Using VASP 6.6.1 with r2SCAN, the defect formation energy and gap between filled and empty levels were calculated for 20 point defects in crystals that contain oxygen, and the results are gathered in the table.

```json
[
  {"crystal": "HfWO5", "crystal structure": "C2/m", "defect": "O vacancy (next to 2 Hf and 1 W), cell of 27 atoms", "defect formation energy (eV)": 5.52, "gap between filled and empty levels (eV)": 0.6},
  {"crystal": "K6Si2O7", "crystal structure": "P2_1/c", "defect": "K vacancy (site 1 of 3), cell of 29 atoms", "defect formation energy (eV)": 3.94, "gap between filled and empty levels (eV)": 0.0},
  {"crystal": "Li4Nb3Mn3Te2O16", "crystal structure": "Cm", "defect": "Li vacancy (site 1 of 4), cell of 27 atoms", "defect formation energy (eV)": 2.41, "gap between filled and empty levels (eV)": 0.8},
  {"crystal": "Na7Al3O8", "crystal structure": "P-1", "defect": "Li interstitial, cell of 37 atoms", "defect formation energy (eV)": 1.31, "gap between filled and empty levels (eV)": 0.0},
  {"crystal": "Mg3Zn5O8", "crystal structure": "Pm", "defect": "O vacancy (site 4 of 8), cell of 31 atoms", "defect formation energy (eV)": 4.25, "gap between filled and empty levels (eV)": 2.0},
  {"crystal": "ZnCdO2", "crystal structure": "P3m1", "defect": "Zn vacancy (site 1 of 2), cell of 31 atoms", "defect formation energy (eV)": 6.18, "gap between filled and empty levels (eV)": 0.0},
  {"crystal": "Mg4ZnO5", "crystal structure": "R-3m", "defect": "O vacancy (site 3 of 3), cell of 39 atoms", "defect formation energy (eV)": 7.52, "gap between filled and empty levels (eV)": 1.5},
  {"crystal": "MnHO2", "crystal structure": "P2_1/c", "defect": "H vacancy, cell of 31 atoms", "defect formation energy (eV)": 1.57, "gap between filled and empty levels (eV)": 0.2},
  {"crystal": "ZrTiPb2O6", "crystal structure": "Pmm2", "defect": "O vacancy (next to 2 Ti), cell of 29 atoms", "defect formation energy (eV)": 5.01, "gap between filled and empty levels (eV)": 1.1},
  {"crystal": "BiFeO3", "crystal structure": "R3c", "defect": "Fe vacancy, cell of 29 atoms", "defect formation energy (eV)": 5.34, "gap between filled and empty levels (eV)": 0.0},
  {"crystal": "Na2SeO4", "crystal structure": "Fddd", "defect": "Se-on-Na antisite, cell of 28 atoms", "defect formation energy (eV)": 5.93, "gap between filled and empty levels (eV)": 1.1},
  {"crystal": "MgZn2O3", "crystal structure": "I-4m2", "defect": "Mg vacancy, cell of 29 atoms", "defect formation energy (eV)": 8.81, "gap between filled and empty levels (eV)": 0.0},
  {"crystal": "LiHO", "crystal structure": "–", "defect": "O vacancy, sheet, cell of 23 atoms", "defect formation energy (eV)": 4.30, "gap between filled and empty levels (eV)": 4.0},
  {"crystal": "SrBi2O6", "crystal structure": "P-31m", "defect": "H interstitial, cell of 28 atoms", "defect formation energy (eV)": -0.71, "gap between filled and empty levels (eV)": 0.0},
  {"crystal": "LaBi2IO4", "crystal structure": "P4/mmm", "defect": "I-on-Bi antisite, cell of 32 atoms", "defect formation energy (eV)": 3.29, "gap between filled and empty levels (eV)": 2.1},
  {"crystal": "ZrHf3O8", "crystal structure": "P-42m", "defect": "Hf vacancy (site 2 of 2), cell of 23 atoms", "defect formation energy (eV)": 17.07, "gap between filled and empty levels (eV)": 1.0},
  {"crystal": "MgZn4O5", "crystal structure": "Cm", "defect": "O vacancy (site 3 of 5), cell of 29 atoms", "defect formation energy (eV)": 4.18, "gap between filled and empty levels (eV)": 2.5},
  {"crystal": "SiGeSn2O8", "crystal structure": "P2", "defect": "Sn-on-Ge antisite, cell of 48 atoms", "defect formation energy (eV)": 0.66, "gap between filled and empty levels (eV)": 3.0},
  {"crystal": "ScInSi2O7", "crystal structure": "C2", "defect": "O vacancy (site 1 of 4), cell of 32 atoms", "defect formation energy (eV)": 6.24, "gap between filled and empty levels (eV)": 3.5},
  {"crystal": "CuBiSeO", "crystal structure": "P4/nmm", "defect": "Bi-on-Cu antisite, cell of 32 atoms", "defect formation energy (eV)": 3.31, "gap between filled and empty levels (eV)": 0.0}
]
```

The defect formation energy does not follow the gap between filled and empty levels in any clear way across this set. Among these crystals, the Hf vacancy in ZrHf3O8 has the highest defect formation energy at 17.07 eV, while the H interstitial in SrBi2O6 has the lowest at -0.71 eV.

All defects considered here are neutral. Their energies are for atoms exchanged with the pure elements.